Here I have collected density, minimum optical phonon frequency and maximum zone-centre phonon frequency without LO shift for 9 crystals of space group R-3m. All values were calculated with r2SCAN, using the unnamed plane-wave code.

```
crystal     density (g/cm³)  min. optical phonon at Γ (cm⁻¹)  max. phonon at Γ, no LO shift (cm⁻¹)
Cs2IBr                3.651                             45.9                                  72.2
Sn8Te4SeS3            5.953                            -75.4                                 153.0
Au3Pt2               19.727                             29.8                                 158.9
NbSn3S8               4.160                            -48.6                                 342.0
KSbO2                 4.827                           -205.6                                 390.7
YAgO2                 5.759                             88.9                                 609.3
YSc2In2N5             6.352                             82.8                                 629.4
Nb2CN                 7.939                            164.8                                 678.2
CoPdO2                8.007                            162.2                                 714.2
```

Of all entries, CoPdO2 shows the highest maximum zone-centre phonon frequency without LO shift (714.2 cm⁻¹) and Cs2IBr the lowest (72.2 cm⁻¹). There is a tendency for minimum optical phonon frequency and maximum zone-centre phonon frequency without LO shift to go up together, with some exceptions.

Compare Cs2IBr and KSbO2: minimum optical phonon frequency 45.9 cm⁻¹ and -205.6 cm⁻¹, maximum zone-centre phonon frequency without LO shift 72.2 cm⁻¹ and 390.7 cm⁻¹. Here the crystal with the higher minimum optical phonon frequency has the lower maximum zone-centre phonon frequency without LO shift, against the trend. For the 3 entries that contain oxygen, the mean maximum zone-centre phonon frequency without LO shift is 571.4 cm⁻¹. The remaining entries give 338.9 cm⁻¹.

The phonon frequencies in the table follow the usual convention, with imaginary frequencies written as negative numbers. If one is present, this form of the structure is not stable.